All density, longitudinal speed of sound, Debye temperature and shear modulus values in the following table come from PBEsol calculations in VASP. The table covers 7 crystals that contain tungsten.

```
crystal  structure  density (g/cm³)  longitudinal speed of sound (km/s)  elastic Debye temperature (K)  shear modulus (GPa)
VWB4          Pmma              9.4                                 7.8                          739.0               190.44
IrWO5         Amm2              8.3                                 6.5                          467.7                90.38
TaCoW2       F-43m             16.9                                 4.8                          324.3                96.48
WMo2C3       P-6m2             11.1                                 8.1                          742.4               266.80
CrW      CsCl type             14.6                                 5.8                          429.8               137.44
TaRuW2       F-43m             17.3                                 5.2                          356.4               123.51
AlW           Cmmm             11.6                                 5.3                          363.3                84.06
```

No crystal in the table has a density above that of TaRuW2 (17.3 g/cm³) or below that of IrWO5 (8.3 g/cm³). I see a tendency for Debye temperature and density to move in opposite directions, with some exceptions. Not every pair fits. The density of WMo2C3 is higher than that of IrWO5 (11.1 g/cm³ against 8.3 g/cm³), although the Debye temperature of WMo2C3 is higher (742.4 K against 467.7 K). A similar Debye temperature does not guarantee a similar density. For TaRuW2 I get 356.4 K and 17.3 g/cm³, for AlW 363.3 K and 11.6 g/cm³.